## Calculated net spin moments per atom for crystals that contain oxygen

The table gives calculated values of the net spin moments per atom for 10 crystals that contain oxygen. The calculations were done in the unnamed code with HSE06. The crystal structures used here had been relaxed beforehand with a different method, LDA. The column with the mean atomic mass follows from the formula alone and is not a calculated result.

```
crystal               net moment per atom (μB)  mean atomic mass (u)
YTiO3 (R3c)                              0.200                  37.0
TiNbV2O8 (Imm2)                          0.250                  30.9
TiAl2BiO6 (P4/mmm)                       0.100                  40.7
Sr2Cu3Cl2O4 (I4/mmm)                     0.273                  45.5
FeO (I-4m2)                              0.000                  35.9
La2MnRuO6 (Fm-3m)                        0.334                  53.0
SrEuTi2O6 (I-42m)                        0.700                  43.1
EuTiO3 (I4/mcm)                          1.400                  49.6
La2MnFeO6 (Fm-3m)                        0.700                  48.5
TiNb2VO8 (Cm)                            0.185                  34.4
```

On the whole, the mean atomic mass tends to be higher where the net spin moment per atom is larger. TiNbV2O8 and TiAl2BiO6 go against this tendency. TiNbV2O8 has the larger net spin moment per atom of the two (0.250 μB against 0.100 μB), but its mean atomic mass (30.9 u) is lower than that of TiAl2BiO6 (40.7 u). Of the crystals in the table, EuTiO3 has the largest net spin moment per atom, at 1.400 μB, and FeO has the smallest net spin moment per atom, at 0.000 μB.